**Longitudinal speed of sound, Debye temperature and volume per atom of crystals that contain tellurium**

For 15 crystals that contain tellurium, the table reports longitudinal speed of sound, Debye temperature and volume per atom as obtained from calculations with PET-OMat-S. These calculations were carried out in UPET.

| crystal | structure | longitudinal speed of sound (km/s) | elastic Debye temperature (K) | volume per atom (Å³) |
|---|---|---|---|---|
| CdAg2SnTe2Se2 | Ama2 | 2.88 | 125.41 | 32.18 |
| ZnCdHg3Te4Se | Cm | 2.90 | 154.57 | 33.94 |
| Cd5Te4Se | R3m | 3.15 | 160.64 | 35.02 |
| GePbTeS | R3m | 2.82 | 172.43 | 28.18 |
| MgZnCd2Te4 | Cm | 3.31 | 173.16 | 34.13 |
| Zn2HgTe3 | P1 | 2.97 | 174.06 | 28.65 |
| MnZn2Te3 | Imm2 | 3.47 | 187.89 | 30.23 |
| In4TeSeS4 | P1 | 3.89 | 196.29 | 25.29 |
| Cd4TeS3 | Pmm2 | 3.74 | 198.80 | 28.44 |
| Sn7TeSe6 | C2/m | 3.47 | 205.86 | 28.47 |
| Cu2HgGeTe2S2 | Fmm2 | 3.61 | 208.12 | 24.86 |
| MgBe4CdTe6 | P3 | 3.95 | 238.74 | 26.63 |
| NiTe | NiAs type | 4.05 | 252.79 | 18.41 |
| Zn3TeS2 | I-4m2 | 4.46 | 279.45 | 23.13 |
| FeNi2TeO6 | R3 | 6.43 | 519.60 | 11.02 |

The volume per atom ranges from 11.02 Å³ for FeNi2TeO6 to 35.02 Å³ for Cd5Te4Se. Where the Debye temperature is higher, the volume per atom is usually smaller. A counterexample is found in MnZn2Te3 and GePbTeS. With 187.89 K against 172.43 K, MnZn2Te3 has the higher Debye temperature. With 30.23 Å³ against 28.18 Å³, its volume per atom is still larger than that of GePbTeS. The 6 crystals that contain cadmium have a mean volume per atom of 31.72 Å³. The remaining crystals average 24.25 Å³.